Computed effective electron mass and band gap for crystals of space group C2/m that contain oxygen

The effective electron mass and band gap of 16 crystals of space group C2/m that contain oxygen were computed with PBE. CP2K 2026.2 was used for all runs, and the table shows the results.

| crystal | electron mass (mₑ) | band gap (eV) |
|---|---|---|
| ZrSiSn2O8 | 0.3 | 2.02 |
| Lu4PClO4 | 0.3 | 0.56 |
| LaNbPb2O6 | 0.4 | 1.92 |
| Al2O3 | 0.4 | 4.43 |
| Y4PClO4 | 0.4 | 0.72 |
| Hf2In2O7 | 0.5 | 2.59 |
| Pb2SO5 | 0.6 | 3.10 |
| HfCdCu2O4 | 0.6 | 1.09 |
| La4PClO4 | 0.6 | 0.83 |
| NaLiCO3 | 0.7 | 4.21 |
| LaYCu2O4 | 0.7 | 2.62 |
| YAlO3 | 1.0 | 3.96 |
| BaZr2O5 | 1.0 | 3.11 |
| NaCrO2 | 1.1 | 1.77 |
| La4Y2O9 | 1.1 | 3.87 |
| LuFeAg2O4 | 1.1 | 0.45 |

The band gap ranges from 0.45 eV for LuFeAg2O4 to 4.43 eV for Al2O3. The data give no clear trend between the effective electron mass and the band gap. The 3 crystals that contain phosphorus have a mean band gap of 0.70 eV. The others have a mean of 2.70 eV. With PBE, calculated band gaps usually come out smaller than measured ones.